### Comparison of longitudinal speed of sound and estimated Vickers hardness across crystals that contain arsenic

Listed below are the longitudinal speed of sound and estimated Vickers hardness of 11 crystals that contain arsenic. None of the values is taken from experiment: each was calculated with PET-OMat-S, with UPET used for the runs.

| crystal | longitudinal speed of sound (km/s) | estimated Vickers hardness (GPa) |
|---|---|---|
| Ga5AsN4 (R3m) | 5.972 | 9.5 |
| Al4As3N (Pmm2) | 6.127 | 6.8 |
| Al2Ga3As2P3 (R3m) | 5.830 | 6.7 |
| Al5As4P (Imm2) | 6.087 | 6.2 |
| Ga2InAsN2 (P3m1) | 5.007 | 6.0 |
| Ga2In3As2P3 (R3m) | 4.629 | 4.9 |
| AlGa4In3As8 (Pm) | 4.416 | 4.8 |
| Al2InB3Sb3As3 (Cm) | 4.517 | 4.7 |
| Ga4InSb2As3 (Imm2) | 4.104 | 4.4 |
| Ga3In4As7 (R3m) | 4.130 | 4.2 |
| Al2InSb2As (I-4m2) | 4.291 | 3.9 |

- The highest longitudinal speed of sound in the table is found for Al4As3N, at 6.127 km/s, and the lowest longitudinal speed of sound for Ga4InSb2As3, at 4.104 km/s.
- As a rule, though not without exceptions, the longitudinal speed of sound is higher for those crystals whose estimated Vickers hardness is higher.
- An exception to this is found in Ga4InSb2As3 and Al2InSb2As. The estimated Vickers hardness of Ga4InSb2As3 is higher (4.4 GPa against 3.9 GPa), yet its longitudinal speed of sound is lower, at 4.104 km/s compared with 4.291 km/s.